This table summarises the effective electron mass, effective hole mass and band gap of 7 crystals of four elements. Each value comes from an LDA calculation run in SIESTA. Before these calculations, all structures had been relaxed with PBEsol.

| crystal | structure | electron mass (mₑ) | hole mass (mₑ) | band gap (eV) |
|---|---|---|---|---|
| Zr2GeSnO8 | Cmm2 | 0.679 | 1.9 | 2.3 |
| ZrTiPb2O6 | I4mm | 0.779 | 0.5 | 2.1 |
| YScGaN3 | Imm2 | 0.339 | 0.5 | 0.8 |
| Hf2CoAuSn2 | R3m | 1.054 | 0.5 | 0.8 |
| Si2GeSnO8 | Cmm2 | 0.312 | 1.4 | 2.2 |
| Rb2CaHfSe4 | C2/m | 0.462 | 0.4 | 0.8 |
| ScTaGe2O6 | Pmm2 | 0.554 | 0.8 | 2.5 |

In terms of effective hole mass, the extremes are Zr2GeSnO8 (1.9 mₑ) and Rb2CaHfSe4 (0.4 mₑ). On the whole, the band gap tends to rise with the effective hole mass. Zr2GeSnO8 and ScTaGe2O6 go against this tendency. Zr2GeSnO8 has the larger effective hole mass (1.9 mₑ against 0.8 mₑ), yet its band gap is smaller (2.3 eV against 2.5 eV). For the 3 entries that contain germanium, the mean effective hole mass comes to 1.4 mₑ. For all other entries it is 0.5 mₑ.